Computed density of states near the Fermi level, formation energy and mean nearest-neighbour distance across crystals of space group C2/m that contain bismuth

Calculations with PBE in VASP 6.6.1 provided the density of states near the Fermi level, formation energy and mean nearest-neighbour distance of 10 crystals of space group C2/m that contain bismuth, which are summarized in the table below.

| crystal | DOS within 0.2 eV of the Fermi level (states/eV per atom) | formation energy (eV/atom) | mean nearest-neighbour distance (Å) |
|---|---|---|---|
| Pb2BiAsS6 | 0.6 | -0.1070 | 2.577 |
| PbBi | 0.6 | 0.0932 | 3.195 |
| FeRuBi2O6 | 0.5 | -0.9435 | 2.037 |
| In2Ni3Bi2 | 0.5 | -0.0544 | 2.705 |
| Ba2PbBiS6 | 0.5 | -0.8337 | 2.786 |
| Ni3Bi4 | 0.5 | 0.0127 | 2.737 |
| NiBi2 | 0.5 | -0.0474 | 2.715 |
| In2Au3Bi | 0.4 | -0.0497 | 2.943 |
| Ba2PbBiO6 | 0.1 | -1.7872 | 2.307 |
| BaBiO3 | 0.0 | -1.8437 | 2.286 |

When the crystals are compared pairwise, the one with the higher formation energy mostly has the larger mean nearest-neighbour distance too. Against this trend, In2Ni3Bi2 has a higher formation energy than Ba2PbBiS6 (-0.0544 eV/atom versus -0.8337 eV/atom), and still the mean nearest-neighbour distance of In2Ni3Bi2 is smaller: 2.705 Å against 2.786 Å. The mean nearest-neighbour distance ranges from 2.037 Å for FeRuBi2O6 to 3.195 Å for PbBi.